For 11 crystals of space group P-43m we calculated the density, volume per atom and band gap with AM05 in VASP 6.6.1, and the table collects those values.

<table>
<tr><th>crystal</th><th>density (g/cm³)</th><th>volume per atom (Å³)</th><th>band gap (eV)</th></tr>
<tr><td>GeC7</td><td>4.561</td><td>7.1</td><td>2.24</td></tr>
<tr><td>Mg3ZnTe4</td><td>4.159</td><td>32.4</td><td>1.89</td></tr>
<tr><td>VCu3S4</td><td>4.021</td><td>19.1</td><td>1.05</td></tr>
<tr><td>VCu3Se4</td><td>5.422</td><td>21.3</td><td>0.83</td></tr>
<tr><td>Ga3AlAs4</td><td>4.866</td><td>22.9</td><td>0.77</td></tr>
<tr><td>Al4SbP3</td><td>2.974</td><td>22.5</td><td>0.49</td></tr>
<tr><td>Cu3AsS4</td><td>4.552</td><td>18.0</td><td>0.00</td></tr>
<tr><td>Si4GeC3</td><td>3.632</td><td>12.6</td><td>0.00</td></tr>
<tr><td>SiGe4Sn3</td><td>5.213</td><td>26.9</td><td>0.00</td></tr>
<tr><td>In7Au4Sn</td><td>10.117</td><td>23.4</td><td>0.00</td></tr>
<tr><td>Mg3Ni3As4</td><td>5.048</td><td>18.1</td><td>0.00</td></tr>
</table>

If you look at GeC7 and Cu3AsS4, the density is close, 4.561 g/cm³ versus 4.552 g/cm³, but the band gap is 2.24 eV versus 0.00 eV, which is a clear difference. If you try to match density against band gap, nothing systematic comes out here.